Defect formation energy and maximum gap near the Fermi level of point defects in crystals that contain sodium

9 point defects in crystals that contain sodium were calculated with LDA in VASP. The table gives their defect formation energy and maximum gap near the Fermi level.

| crystal | crystal structure | defect | defect formation energy (eV) | max. gap near the Fermi level (eV) |
|---|---|---|---|---|
| Na2BrCl | R-3m | Na-on-Br antisite, cell of 28 atoms | 5.26 | 3.15 |
| NaLiNb2O6 | R3 | Na-on-Li antisite, cell of 40 atoms | 0.32 | 4.01 |
| NaLi3S2 | Fd-3m | O interstitial, cell of 25 atoms | −0.08 | 2.86 |
| Na2Zn3Te4 | P-43m | Na vacancy (site 1 of 2), cell of 35 atoms | 1.12 | 0.78 |
| NaTaO3 | P4/mbm | H interstitial, cell of 31 atoms | 2.73 | 1.13 |
| Na3ClO | Pm-3m | O vacancy, cell of 34 atoms | 5.42 | 1.19 |
| NaSnP | P6_3mc | P interstitial, cell of 25 atoms | 1.41 | 0.29 |
| NaIO4 | I4_1/a | O vacancy, cell of 23 atoms | −0.08 | 1.74 |
| Na2FeCoF6 | C2/m | F vacancy (next to 2 Co), cell of 29 atoms | 4.42 | 0.30 |

Knowing the defect formation energy of an entry says little about its maximum gap near the Fermi level in this table. Of all entries, the Na-on-Li antisite in NaLiNb2O6 reaches the largest maximum gap near the Fermi level (4.01 eV), while the P interstitial in NaSnP has the smallest (0.29 eV). The defects are neutral. Their energies are for atoms exchanged with the pure elements.